# Table of band gap and formation energy for crystals that contain fluorine

I calculated the band gap and formation energy of 11 crystals that contain fluorine with PBE+D3(BJ), using GPAW, and collected the results in the table below.

\begin{tabular}{lrr}
\hline
crystal & band gap (eV) & formation energy (eV/atom) \\
\hline
TaSbF8 (C2/m) & 0.459 & -2.62 \\
VOF3 (P-42\_1m) & 3.258 & -2.55 \\
BaAgTeF (P4/nmm) & 1.628 & -1.98 \\
BaCuTeF (P4/nmm) & 0.937 & -1.93 \\
BaAuTeF (P4/nmm) & 0.735 & -1.89 \\
PIF4 (P4/nmm) & 2.081 & -1.84 \\
HgPbF6 (P4/mmm) & 0.000 & -1.65 \\
CdPtF6 (R-3m) & 2.346 & -1.55 \\
Ta2PN2F (Pc) & 0.000 & -1.20 \\
VAsF (P3m1) & 0.000 & -1.09 \\
AsPH8F2 (Cm) & 5.010 & -0.45 \\
\hline
\end{tabular}

The formation energy is highest for AsPH8F2, at -0.45 eV/atom, and lowest for TaSbF8, at -2.62 eV/atom. Across this table, the band gap shows no clear dependence on the formation energy. In the series BaCuTeF -1.93 eV/atom, BaAgTeF -1.98 eV/atom, BaAuTeF -1.89 eV/atom, only one element changes, moving down a group of the periodic table, but the formation energy neither rises nor falls all the way.